### Calculated distance to the site's neighbours and change in volume per atom for hafnium-doped crystals that contain magnesium

Here we compare 6 hafnium-doped crystals that contain magnesium. We calculate their distance to the site's neighbours and change in volume per atom with PBEsol, using VASP.

```
crystal,crystal structure,defect,mean distance to neighbours (Å),change in volume (%)
Mg2TiGeO6,R3,"Hf-doped, cell of 40 atoms",2.07,1.40
MgTa2O6,P4_2/mnm,"Hf-doped, cell of 36 atoms",2.06,0.99
NaMg4Sc,F-43m,"Hf-doped, cell of 24 atoms",3.46,-1.42
YMg2B6,Cmmm,"Hf-doped, cell of 36 atoms",2.52,-2.00
CaMg2,P6_3/mmc,"Hf-doped, cell of 36 atoms",3.53,-2.50
SrMg2,P6_3/mmc,"Hf-doped, cell of 36 atoms",3.61,-3.24
```

The distance to the site's neighbours and the change in volume per atom mostly move in opposite directions in this table. Hf-doped Mg2TiGeO6 and Hf-doped MgTa2O6 break the tendency. The distance to the site's neighbours is larger for Hf-doped Mg2TiGeO6 (2.07 Å, against 2.06 Å), while the change in volume per atom is larger for Hf-doped Mg2TiGeO6 (1.40 %, against 0.99 %). The change in volume per atom is largest for Hf-doped Mg2TiGeO6 and smallest for Hf-doped SrMg2: 1.40 % against −3.24 %.